The table lists the density of states near the Fermi level, work function, surface energy and mean nearest-neighbour distance of 9 films with (010) faces, calculated with PBEsol in the unnamed plane-wave code.

```
crystal          crystal structure    film  DOS within 0.2 eV of the Fermi level (states/eV per atom)  work function (eV)  surface energy (J/m²)  mean nearest-neighbour distance (Å)
PdSe2(010)                    Pa-3   6.4 Å                                                      0.249               5.034                    0.3                                2.463
TaNb2WO8(010)                 Cmm2   7.0 Å                                                      0.510               4.931                    1.2                                1.933
Si7C(010)                       Cm   9.1 Å                                                      0.290               4.875                    1.3                                2.100
Ni2AsP(010)                   C2/m   8.7 Å                                                      0.470               4.861                    1.2                                2.223
PdSi(010)                     Pnma  10.4 Å                                                      0.339               4.762                    1.6                                2.391
Fe3NiSi2(010)                 Amm2   5.8 Å                                                      0.713               4.759                    1.8                                2.331
TiSi(010)                     Pnma   9.1 Å                                                      0.587               3.978                    2.2                                2.442
La5As4P(010)                  Immm  12.2 Å                                                      0.056               3.711                    0.7                                2.983
Hf2Ti2NbN5(010)               Imm2   6.6 Å                                                      0.433               2.646                    1.6                                2.110
```

Fe3NiSi2(010) has the highest density of states near the Fermi level, 0.713 states/eV per atom, while La5As4P(010) has the lowest, 0.056 states/eV per atom. The surface energy and the density of states near the Fermi level mostly rise together across the table. The tendency fails for PdSi(010) and TaNb2WO8(010). Although PdSi(010) has the higher surface energy, 1.6 J/m² against 1.2 J/m², its density of states near the Fermi level of 0.339 states/eV per atom is lower than the 0.510 states/eV per atom of TaNb2WO8(010).